This table holds calculated effective hole mass and formation energy for 15 crystals that contain tungsten. The method is PBE+D3(BJ), the program GPAW 26.7.0.

| crystal | structure | hole mass (mₑ) | formation energy (eV/atom) |
|---|---|---|---|
| WMo4S10 | Cm | 0.68 | −1.0090 |
| WMo3S8 | Cmcm | 0.70 | −1.0069 |
| W4SeS7 | Cm | 0.66 | −0.9126 |
| W4SeS7 | Pm | 0.66 | −0.9125 |
| W3SeS5 | Cm | 0.66 | −0.8957 |
| W2Mo2Se3S5 | Pm | 0.79 | −0.8524 |
| WMoTeS3 | Pmn2_1 | 0.85 | −0.7692 |
| WSeS | P3m1 | 0.83 | −0.7543 |
| W4Se5S3 | Cm | 0.75 | −0.7110 |
| WMoSe3S | Pmn2_1 | 0.83 | −0.7036 |
| W2Se3S | P-3m1 | 0.85 | −0.6554 |
| W4Se7S | Pm | 0.81 | −0.6105 |
| WMoTeSe3 | P2/m | 1.08 | −0.5004 |
| W2TeSe3 | C2/m | 0.97 | −0.4294 |
| W4Te3Se5 | Cm | 1.02 | −0.3602 |

The formation energy is highest for W4Te3Se5 and lowest for WMo4S10, at −0.3602 eV/atom and −1.0090 eV/atom. A larger effective hole mass tends to go with a higher formation energy. Against this tendency, WMoTeS3 has a larger effective hole mass than W4Se7S (0.85 mₑ against 0.81 mₑ) and yet a lower formation energy (−0.7692 eV/atom against −0.6105 eV/atom). WMo3S8 is a further exception: its effective hole mass is larger than that of W3SeS5 (0.70 mₑ against 0.66 mₑ), yet its formation energy is lower (−1.0069 eV/atom against −0.8957 eV/atom). Averaged over the 12 crystals that contain sulfur, the formation energy is −0.8161 eV/atom, against −0.4300 eV/atom for the others.